Maximum atomic spin moment and density of states near the Fermi level of crystals that contain lead from calculation

The maximum atomic spin moment and density of states near the Fermi level in this table belong to 6 crystals that contain lead and result from calculations with MS2 in VASP. The crystal structures were relaxed with PBE before these calculations. The mean atomic mass is not a result of the calculations. It follows directly from the formula. Keep in mind that the calculations say nothing about whether each crystal can actually be made, and some exist only on paper.

```
crystal,structure,mean atomic mass (u),max. spin moment of an atom (μB),DOS within 0.2 eV of the Fermi level (states/eV per atom)
TiNbPb2O6,P4/mmm,65,0.390,0.25
ZrRuPb2O6,C2/m,70,1.390,0.27
ZnRePb2O6,Fm-3m,76,0.590,0.38
Mn2PbSb,P-6m2,110,3.528,0.42
Mn2Pb2AsP,P4mm,105,3.408,0.53
Mn6GePb,P4/mmm,76,2.904,0.61
```

Mn6GePb has the highest density of states near the Fermi level in the table, 0.61 states/eV per atom, and TiNbPb2O6 has the lowest, 0.25 states/eV per atom. In general, a larger maximum atomic spin moment goes with a higher density of states near the Fermi level in this table. The tendency breaks for Mn2PbSb and Mn6GePb. With 3.528 μB against 2.904 μB, the maximum atomic spin moment of Mn2PbSb is larger, yet its density of states near the Fermi level (0.42 states/eV per atom) is lower than that of Mn6GePb (0.61 states/eV per atom). The 3 crystals that contain oxygen have a mean density of states near the Fermi level of 0.30 states/eV per atom. The others average 0.52 states/eV per atom.